## Volume per atom and band gap of crystals with the half-Heusler structure: calculated values

Calculations with MS2 in GPAW 26.7.0 gave the volume per atom and band gap of 14 crystals with the half-Heusler structure, which the table reports.

```
crystal	volume per atom (Å³)	band gap (eV)
LiAgO	12.7	0.000
LiInSi	20.0	0.307
TaPtSi	17.5	0.000
HfNiSn	18.3	0.403
LiGaC	10.3	1.039
NbRhPb	20.0	1.032
ScNiSb	18.4	0.261
LiGaSi	17.0	0.376
LiAlSi	17.2	0.419
ZrNiSn	18.7	0.510
LiTlC	14.1	0.000
ZrGaAu	20.2	0.662
LiAlC	9.8	1.035
TaTlPt	20.1	0.989
```

The table shows no clear relation between the volume per atom and the band gap. LiInSi and TaTlPt have nearly the same volume per atom (20.0 Å³ and 20.1 Å³) but clearly different band gaps (0.307 eV and 0.989 eV).